This table lists 7 crystals that contain sulfur with their longitudinal speed of sound, Debye temperature and band gap. All values were calculated with PBEsol in VASP 6.6.1.

```
crystal          longitudinal speed of sound (km/s)  elastic Debye temperature (K)  band gap (eV)
FeS2 (Pa-3)                                    8.55                         756.19           0.29
OsS2 (Pa-3)                                    6.62                         529.96           0.00
Be4Te3S (P-43m)                                5.20                         376.82           1.68
Na2YS2F (Cmmm)                                 5.69                         372.98           1.39
ZrHfS4 (P2_1/m)                                4.95                         333.95           0.83
Zn6Se5S (P3m1)                                 4.50                         281.06           1.30
AlGaTeS2 (Pmm2)                                3.78                         257.69           2.18
```

On the whole, longitudinal speed of sound and band gap move in opposite directions: where the longitudinal speed of sound is higher, the band gap tends to be smaller. Against this tendency, Be4Te3S has a higher longitudinal speed of sound than Zn6Se5S (5.20 km/s against 4.50 km/s) but a larger band gap (1.68 eV against 1.30 eV).

With a longitudinal speed of sound of 5.69 km/s against 4.95 km/s for ZrHfS4, Na2YS2F has the higher longitudinal speed of sound of the two. Here too the tendency fails, since the band gap of Na2YS2F (1.39 eV) is larger than that of ZrHfS4 (0.83 eV). At the top end of the band gap range stands AlGaTeS2 with 2.18 eV. The bottom end is OsS2 with 0.00 eV.

Usually, PBEsol underestimates band gaps relative to measured ones.